The following table presents calculated values of the ionisation energy, electron affinity and band gap for 12 films that contain yttrium. The calculations were performed in VASP 6.6.1 with LDA. The calculations were performed on crystal structures that had first been relaxed with PBE.

```
crystal	crystal structure	film	ionisation energy (eV)	electron affinity (eV)	band gap (eV)
YScAlN3(100)	C2/m	14.4 Å	3.606	2.7	0.92
Y2Sc2InN5(110)	I4/mmm	9.5 Å	3.841	3.1	0.71
Y2ScInN4(100)	I-4m2	12.0 Å	4.027	2.9	1.10
YSc3In3Bi2N9(010)	–	7 Å, Bi at the surface	4.042	3.4	0.59
NaYO2(11-20)	R-3m	5.1 Å	4.184	2.3	1.88
YScInN3(010)	–	7 Å, Y at the surface	4.248	3.1	1.10
YScAlInN4(010)	Cm	8.8 Å	4.486	3.2	1.28
Y4CdAs4S(11-20)	R3m	9.0 Å	4.689	3.6	1.07
La4Y2O9(001)	C2/m	8.8 Å	5.283	1.8	3.52
KYC4(010)	C2/m	5.8 Å	5.720	3.5	2.21
Y2Si2O7(110)	C2/m	16.3 Å	6.646	2.6	4.08
YTaO4(010)	P2/c	16.6 Å	7.865	3.9	3.98
```

The largest band gap in the table belongs to Y2Si2O7(110), at 4.08 eV, while the smallest is that of YSc3In3Bi2N9(010), at 0.59 eV. Crystals with a larger band gap tend to have a higher ionisation energy as well, although the relation is not strict.

Compared with Y4CdAs4S(11-20), NaYO2(11-20) has the larger band gap (1.88 eV against 1.07 eV) and nevertheless the lower ionisation energy (4.184 eV against 4.689 eV), contrary to the tendency. A mean band gap of 3.37 eV is found for the 4 crystals that contain oxygen, compared with 1.12 eV for the rest of the table.